Crystals that contain aluminium: band gap, effective electron mass and mean nearest-neighbour distance

Using PBEsol as implemented in SIESTA 5.4.2, the band gap, effective electron mass and mean nearest-neighbour distance were calculated for 8 crystals that contain aluminium. The results are shown below.

| crystal | structure | band gap (eV) | electron mass (mₑ) | mean nearest-neighbour distance (Å) |
|---|---|---|---|---|
| NbAlO4 | C2/m | 3.44 | 1.25 | 1.87 |
| LaYAl2O6 | P4/mmm | 3.07 | 0.48 | 2.02 |
| AlGaTeS2 | Cc | 1.85 | 0.35 | 2.36 |
| Al6P5N | P31m | 1.42 | 0.38 | 2.18 |
| Al2GaAs3 | P3m1 | 1.14 | 0.08 | 2.47 |
| Sc4AlInN6 | C2/m | 0.86 | 0.39 | 2.16 |
| AlGa3InN5 | R3m | 0.79 | 0.14 | 1.95 |
| ScAlN2 | P4/mmm | 0.58 | 0.20 | 2.15 |

If we order the crystals by band gap, the effective electron mass mostly increases along the list as well. A case that runs against it is AlGaTeS2, whose band gap of 1.85 eV exceeds the 0.86 eV of Sc4AlInN6, while its effective electron mass of 0.35 mₑ is smaller than the value for Sc4AlInN6, 0.39 mₑ. Likewise, Al2GaAs3 and ScAlN2 do not follow the tendency. For Al2GaAs3 we find a band gap of 1.14 eV and an effective electron mass of 0.08 mₑ, for ScAlN2 a band gap of 0.58 eV and an effective electron mass of 0.20 mₑ. So Al2GaAs3 has the larger band gap, while its effective electron mass is smaller. The 4 crystals that contain nitrogen have a mean band gap of 0.91 eV. The others have a mean of 2.38 eV. Looking down the band gap column, the largest value belongs to NbAlO4 (3.44 eV) and the smallest to ScAlN2 (0.58 eV).